### Crystals that contain magnesium and their band gap, density and mean nearest-neighbour distance

For 17 crystals that contain magnesium, the band gap, density and mean nearest-neighbour distance were calculated with PBEsol+U, using Quantum ESPRESSO. The results are given in the following table. Unlike the other columns, the mean atomic mass was derived from the formula of each crystal rather than calculated.

| crystal | structure | band gap (eV) | density (g/cm³) | mean nearest-neighbour distance (Å) | mean atomic mass (u) |
|---|---|---|---|---|---|
| Mg2ZnHgTe3S | Pmm2 | 0.534 | 5.16 | 2.58 | 91 |
| MgZn3Se4 | P-4m2 | 1.542 | 4.78 | 2.46 | 67 |
| Mg4ZnSe5 | I4/m | 1.020 | 4.66 | 2.68 | 56 |
| MgHfTiPbO6 | F-43m | 1.781 | 7.31 | 2.12 | 55 |
| MgZnSeS | P3m1 | 1.672 | 3.71 | 2.42 | 50 |
| MgCd2O3 | P-3m1 | 0.587 | 6.96 | 2.25 | 50 |
| MgZn2CdO4 | Amm2 | 0.853 | 5.10 | 1.99 | 41 |
| MgZn3O4 | Pmm2 | 1.510 | 4.97 | 1.97 | 36 |
| MgZn2O3 | P-3m1 | 2.225 | 5.84 | 2.12 | 34 |
| MgZnO2 | P4/mmm | 1.888 | 5.28 | 2.12 | 30 |
| MgZnO2 | Pmm2 | 1.943 | 4.24 | 1.97 | 30 |
| MgZnO2 | P3m1 | 2.139 | 4.25 | 1.98 | 30 |
| MgZnO2 | Cmmm | 2.264 | 4.06 | 1.95 | 30 |
| MgS | zinc blende | 3.329 | 2.08 | 2.45 | 28 |
| Mg4ZnO5 | I4/m | 3.565 | 4.27 | 2.10 | 24 |
| MgTiO3 | R3m | 2.195 | 3.42 | 1.88 | 24 |
| MgO | rock salt | 4.646 | 3.58 | 2.11 | 20 |

On the whole, the mean atomic mass decreased as the band gap increased, so that crystals with a larger band gap mostly had a lower mean atomic mass. This did not hold for MgZn3Se4 and MgCd2O3. The band gap of MgZn3Se4, 1.542 eV, exceeded that of MgCd2O3, 0.587 eV, but the mean atomic mass of MgZn3Se4 was higher, at 67 u against 50 u. A further exception was MgHfTiPbO6, which had a larger band gap than MgZn2CdO4 (1.781 eV against 0.853 eV), yet its mean atomic mass of 55 u was higher than that of MgZn2CdO4, at 41 u. Whether all of these crystals could be prepared was not shown by the calculations, and several existed only in theory.